The work function, mean nearest-neighbour distance and density of states near the Fermi level below were calculated for 8 films that contain silicon with PBEsol, using the unnamed plane-wave code.

```
crystal               crystal structure                     film  work function (eV)  mean nearest-neighbour distance (Å)  DOS within 0.2 eV of the Fermi level (states/eV per atom)
TiSiGe(001)                           –   9 Å, Ge at the surface               3.884                                2.526                                                       0.81
ThRh2Si2(100)                    I4/mmm                    6.1 Å               4.133                                2.497                                                       0.83
HfTiSi4(110)                       F222                    4.2 Å               3.651                                2.455                                                       0.47
Pd4Si3Ge(001)                         –  12 Å, Ge at the surface               4.523                                2.421                                                       0.39
TiNiSi4(11-20)                     R-3m                    9.1 Å               4.677                                2.326                                                       0.42
Co3Ni5Ir2Si20(11-20)                  –   9 Å, Ir at the surface               5.016                                2.304                                                       0.34
Si2As3P5(11-20)                       –   9 Å, Si at the surface               5.015                                2.304                                                       0.53
CoNiSi2(010)                     Pmc2_1                   11.5 Å               4.269                                2.234                                                       0.49
```

A larger mean nearest-neighbour distance tends to go with a smaller work function. Not all crystals follow this. TiNiSi4(11-20) has a larger mean nearest-neighbour distance than CoNiSi2(010) (2.326 Å against 2.234 Å) but a larger work function (4.677 eV against 4.269 eV).